This table gives Poisson's ratio, longitudinal speed of sound and volume per atom for 12 crystals that contain zirconium. They were computed in the unnamed code at the PBEsol level.

```
crystal             Poisson's ratio  longitudinal speed of sound (km/s)  volume per atom (Å³)
ZrSi (NiAs type)              0.319                               6.004                20.067
ZrNbSi (P3m1)                 0.377                               5.284                18.840
Zr3C (R-3c)                   0.291                               5.759                18.403
Zr2GaC (P6_3/mmc)             0.224                               6.294                16.600
ZrMoSi (Fmmm)                 0.251                               6.599                16.054
ZrTaMoSi6 (P2)                0.192                               7.363                14.515
Ba2ZrTaO6 (Fm-3m)             0.277                               6.296                14.041
Ba2ZrGeO6 (P4/mmm)            0.233                               6.761                13.318
ZrHfNbN3 (P3m1)               0.259                               7.182                11.222
Zr2WN3 (P-3m1)                0.310                               6.870                11.089
ZrTiNb2N4 (I-4m2)             0.278                               8.334                10.556
ZrV3C4 (Pm-3m)                0.221                               9.386                 9.784
```

At 20.067 Å³, the volume per atom of ZrSi is the largest in the table. The smallest is that of ZrV3C4, at 9.784 Å³. The volume per atom and the longitudinal speed of sound tend to move in opposite directions: a larger volume per atom usually goes with a lower longitudinal speed of sound. The tendency does not hold for ZrTaMoSi6 and Ba2ZrGeO6. Although the volume per atom of ZrTaMoSi6, 14.515 Å³, is larger than that of Ba2ZrGeO6, 13.318 Å³, its longitudinal speed of sound of 7.363 km/s is higher than the 6.761 km/s of Ba2ZrGeO6.